### Density and volume per atom for crystals that contain cobalt

For 8 crystals that contain cobalt, the table shows density and volume per atom. These are results of PBE calculations run in Quantum ESPRESSO. The column of mean atomic mass needs no calculation, only the formula.

| crystal | structure | density (g/cm³) | mean atomic mass (u) | volume per atom (Å³) |
|---|---|---|---|---|
| MnFeCoPd | P4mm | 8.75 | 69.03 | 13.102 |
| CoSi2 | fluorite | 4.97 | 38.37 | 12.815 |
| Co3Ni2Si10 | Immm | 4.92 | 38.34 | 12.951 |
| CoIrMo6 | Pm-3 | 11.39 | 103.36 | 15.066 |
| HfTa2NbCo6Ge2 | P3m1 | 11.71 | 94.35 | 13.377 |
| ZrCoSb | half-Heusler | 7.98 | 90.64 | 18.863 |
| MnFeCo9Pt | P3m1 | 9.95 | 69.69 | 11.630 |
| Cr2TlCo | Heusler | 9.57 | 91.83 | 15.927 |

The tendency is for the mean atomic mass to be higher in crystals whose density is higher. MnFeCoPd goes against this. Its density is higher than that of ZrCoSb (8.75 g/cm³ against 7.98 g/cm³), yet its mean atomic mass is lower (69.03 u against 90.64 u). More room per atom makes ZrCoSb less dense than MnFeCoPd: 18.863 Å³, compared with 13.102 Å³. That outweighs the greater mean atomic mass of ZrCoSb, since density is mean atomic mass divided by volume per atom. The lowest density is that of Co3Ni2Si10, 4.92 g/cm³. The highest is that of HfTa2NbCo6Ge2, 11.71 g/cm³.